Defect formation energy and density of states near the Fermi level of point defects in crystals that contain magnesium

The data set covers 9 point defects in crystals that contain magnesium. For each of them it gives the defect formation energy and density of states near the Fermi level, calculated with r2SCAN using VASP.

```
crystal   crystal structure                                      defect  defect formation energy (eV)  DOS within 0.4 eV of the Fermi level (states/eV per atom)
LiMg2Pt             Heusler                Mg vacancy, cell of 31 atoms                          1.27                                                      0.332
MgRuSn4              I4/mcm         Ru-on-Mg antisite, cell of 24 atoms                          1.11                                                      0.292
MgZrInC               P-6m2         In-on-Mg antisite, cell of 32 atoms                          0.87                                                      0.237
Mg3HfNi8                R3m  Ni vacancy (site 2 of 4), cell of 35 atoms                          1.57                                                      0.849
LuMg              CsCl type                Mg vacancy, cell of 31 atoms                          1.73                                                      0.889
Mg2Au3                P-3m1                Mg vacancy, cell of 29 atoms                          1.90                                                      0.296
MgAl2Cu                Cmcm            H interstitial, cell of 33 atoms                          0.47                                                      0.240
Mg6CuSb                Amm2         Cu-on-Sb antisite, cell of 32 atoms                          1.01                                                      0.339
MgZnAg6              P4/mmm         Zn-on-Mg antisite, cell of 32 atoms                          0.52                                                      0.274
```

The highest density of states near the Fermi level in the table belongs to the Mg vacancy in LuMg, at 0.889 states/eV per atom, and the lowest to the In-on-Mg antisite in MgZrInC, at 0.237 states/eV per atom. Sorting by defect formation energy brings out a trend: the density of states near the Fermi level is mostly higher where the defect formation energy is higher, even if not in every case. One exception is the Mg vacancy in Mg2Au3: its defect formation energy is higher than that of the Ni vacancy in Mg3HfNi8 (1.90 eV against 1.57 eV), yet its density of states near the Fermi level is lower, at 0.296 states/eV per atom against 0.849 states/eV per atom.

Each defect is neutral, with its energy given for atoms exchanged with the pure elements.